Below are formation energy and elastic constant C33 of 11 crystals that contain oxygen. We calculated them with MACE at the MACE-MPA-0+D3(BJ) level.

| crystal | formation energy (eV/atom) | C33 (GPa) |
|---|---|---|
| TiO2 (rutile) | −3.2155 | 439.8 |
| LaYAl2O6 (P4/mmm) | −3.5160 | 353.6 |
| YAlO3 (R-3) | −3.4076 | 300.7 |
| LaLuAl2O6 (P-3m1) | −3.4059 | 267.6 |
| ScAlIn2O6 (P-6m2) | −2.6005 | 265.9 |
| Ce2SnO6 (P-3m1) | −2.9920 | 241.2 |
| YGaIn2O6 (R3) | −2.3276 | 204.4 |
| Ga2InBiO6 (R3) | −1.8125 | 201.2 |
| CdSnO3 (R32) | −1.6320 | 190.2 |
| InO (I4/mmm) | −1.4464 | 134.3 |
| LaTaSn2O6 (R-3) | −2.5114 | 113.4 |

A higher elastic constant C33 mostly goes with a lower formation energy here. The tendency does not hold for TiO2 compared with YAlO3. TiO2 has the higher elastic constant C33, 439.8 GPa against 300.7 GPa. Its formation energy of −3.2155 eV/atom is still higher than the −3.4076 eV/atom of YAlO3. Likewise, Ga2InBiO6 and LaTaSn2O6 do not follow the tendency. The elastic constant C33 is higher for Ga2InBiO6 (201.2 GPa) than for LaTaSn2O6 (113.4 GPa). The formation energy of Ga2InBiO6 is nonetheless higher (−1.8125 eV/atom vs. −2.5114 eV/atom). The mean formation energy is −3.2325 eV/atom for the 4 crystals that contain aluminium. It is −2.2768 eV/atom for all other entries.